### Change in volume per atom and distance to the site's neighbours for point defects in crystals that contain silicon

GPAW calculations with r2SCAN give the change in volume per atom and distance to the site's neighbours listed here for 13 point defects in crystals that contain silicon.

| crystal | crystal structure | defect | change in volume (%) | mean distance to neighbours (Å) |
|---|---|---|---|---|
| Si3N4 | I-43d | 12.5% O | 1.709 | 1.8161 |
| SiGe5C6 | P31m | 6.67% Al | 0.161 | 2.0013 |
| SiGe4 | C2/m | 16.7% Ga | 0.509 | 2.4319 |
| Si | Ia-3 | 1.56% As | 0.060 | 2.4499 |
| SrSi2 | P4_132 | 12.5% Ge | 1.269 | 2.4675 |
| Si4Ge3Sn | P3m1 | 25% Al | 3.371 | 2.4779 |
| Si3Sn | R3m | 25% As | -2.828 | 2.4804 |
| SiGe5 | P3m1 | As-doped, cell of 36 atoms | 0.958 | 2.5220 |
| Si5Ge7 | Cm | 10% In | 2.243 | 2.5673 |
| MoSi2 | P6_222 | 16.7% P | 0.489 | 2.6149 |
| Y2AlSi2 | Immm | 25% In | 1.925 | 2.7339 |
| Ti5Si3 | P6_3/mcm | 16.7% Ge | 0.712 | 2.7368 |
| YSi2 | P6/mmm | Hf-doped, cell of 36 atoms | -1.451 | 3.0069 |

The distance to the site's neighbours is largest for Hf-doped YSi2, at 3.0069 Å, and smallest for Si3N4 with 12.5% O, at 1.8161 Å. Sorting by the change in volume per atom leaves the distance to the site's neighbours without a clear pattern.